### Calculated electron affinity, band gap and ionisation energy of films with (110) faces that contain antimony

Calculations with HSE06 in VASP give the electron affinity, band gap and ionisation energy listed below for 10 films with (110) faces that contain antimony. Prior to the calculations, each crystal structure had been relaxed with PBE.

| crystal | crystal structure | film | electron affinity (eV) | band gap (eV) | ionisation energy (eV) |
|---|---|---|---|---|---|
| B2SbP(110) | – | 8 Å, P at the surface | 4.5 | 0.76 | 5.230 |
| GaSb(110) | zinc blende | 11.0 Å | 3.8 | 1.08 | 4.895 |
| BSb(110) | – | 8 Å, Sb at the surface | 4.3 | 0.96 | 5.237 |
| InSb(110) | zinc blende | 11.7 Å | 3.8 | 1.08 | 4.912 |
| In2SbN(110) | – | 9 Å, N at the surface | 5.0 | 0.15 | 5.138 |
| Ga2BiSb(110) | I-42d | 4.5 Å | 3.6 | 1.34 | 4.953 |
| AlSb(110) | zinc blende | 11.0 Å | 4.1 | 1.19 | 5.281 |
| ZnSnSb2(110) | I-42d | 4.5 Å | 4.1 | 1.05 | 5.200 |
| In2SbP(110) | – | 8 Å, Sb at the surface | 3.4 | 1.26 | 4.674 |
| In2SbAs(110) | – | 9 Å, As at the surface | 4.0 | 1.10 | 5.102 |

Of all crystals listed, AlSb(110) has the highest ionisation energy (5.281 eV), while In2SbP(110) has the lowest (4.674 eV). Crystals with a higher ionisation energy tend to have a larger electron affinity as well. One exception concerns AlSb(110) and In2SbN(110). The ionisation energy is higher for AlSb(110) (5.281 eV) than for In2SbN(110) (5.138 eV), while the electron affinity of AlSb(110), at 4.1 eV, is smaller than that of In2SbN(110), at 5.0 eV. The 4 crystals that contain indium have a mean ionisation energy of 4.957 eV, while the others have a mean of 5.133 eV.